### Calculated net spin moment per atom and density of states near the Fermi level for sheets that contain iron

Calculations with rVV10 in VASP gave the net spin moment per atom and density of states near the Fermi level listed here. The table holds 6 sheets that contain iron.

```
crystal	form	net moment per atom (μB)	DOS within 0.2 eV of the Fermi level (states/eV per atom)
FeClO	single layer	1.34	1.0
FeBr2	2 layers	1.33	1.0
FeI2	3 layers	1.33	1.1
MnFePBr	4 layers	0.98	0.7
Fe2P2Se3S3	2 layers	0.76	0.6
CdFeBr4	single layer	0.67	0.6
```

Sort the crystals by net spin moment per atom. The density of states near the Fermi level then mostly rises along the list. So a larger net spin moment per atom tends to go with a higher density of states near the Fermi level. Compare FeClO with FeI2. FeClO has the larger net spin moment per atom: 1.34 μB against 1.33 μB. Its density of states near the Fermi level is lower, though: 1.0 states/eV per atom against 1.1 states/eV per atom.